**Calculated volume per atom, minimum direct gap and density for crystals that contain titanium**

The table below lists the volume per atom, minimum direct gap and density of 14 crystals that contain titanium, calculated with PW91 in SIESTA 5.4.2. Mean atomic masses are listed for reference. They follow from the formulas rather than from the calculations.

| crystal | structure | volume per atom (Å³) | minimum direct gap (eV) | density (g/cm³) | mean atomic mass (u) |
|---|---|---|---|---|---|
| CaTiO3 | cubic perovskite | 11.7 | 2.347 | 3.866 | 27.19 |
| TiO2 | P4_2/mnm | 10.7 | 1.793 | 4.144 | 26.62 |
| TiO2 | rutile | 10.6 | 1.787 | 4.152 | 26.62 |
| ZrTiO4 | I-4m2 | 13.2 | 2.481 | 4.271 | 33.85 |
| NaLaTi2O6 | P4/mmm | 12.0 | 2.181 | 4.908 | 35.36 |
| Rb2Ti2Au2PN3 | Fmm2 | 24.6 | 0.946 | 4.950 | 73.36 |
| KLaTi2O6 | Amm2 | 12.2 | 2.319 | 5.013 | 36.97 |
| Ba2SrTi3O9 | P4mm | 13.0 | 2.335 | 5.553 | 43.32 |
| YTi2AgO6 | Pmn2_1 | 11.5 | 1.573 | 5.589 | 38.85 |
| TiCd2SiO6 | Fm-3m | 10.5 | 0.493 | 6.269 | 39.68 |
| YTi2AuO6 | Pmn2_1 | 12.2 | 1.367 | 6.499 | 47.76 |
| BaSrHfTiO6 | Pmm2 | 13.7 | 2.512 | 6.631 | 54.73 |
| ZrTi2Pb3O9 | Pmm2 | 13.9 | 2.431 | 7.575 | 63.50 |
| HfTiPb2O6 | Amm2 | 13.8 | 2.350 | 8.880 | 73.68 |

The highest density in the set belongs to HfTiPb2O6 (8.880 g/cm³), and the lowest belongs to CaTiO3 (3.866 g/cm³). Sorting the table by density shows the mean atomic mass changing in the same direction in most cases, if not in all. Among the crystals that break the pattern are TiCd2SiO6 and Rb2Ti2Au2PN3, where a higher density for TiCd2SiO6 (6.269 g/cm³ against 4.950 g/cm³) goes with a lower mean atomic mass (39.68 u against 73.36 u). The atoms of Rb2Ti2Au2PN3 are heavier than those of TiCd2SiO6, yet Rb2Ti2Au2PN3 is less dense. The explanation is the volume per atom, which is 24.6 Å³ for Rb2Ti2Au2PN3 and only 10.5 Å³ for TiCd2SiO6. The crystals Rb2Ti2Au2PN3 and KLaTi2O6 have nearly the same density, 4.950 g/cm³ and 5.013 g/cm³, but their mean atomic mass differs clearly, at 73.36 u and 36.97 u.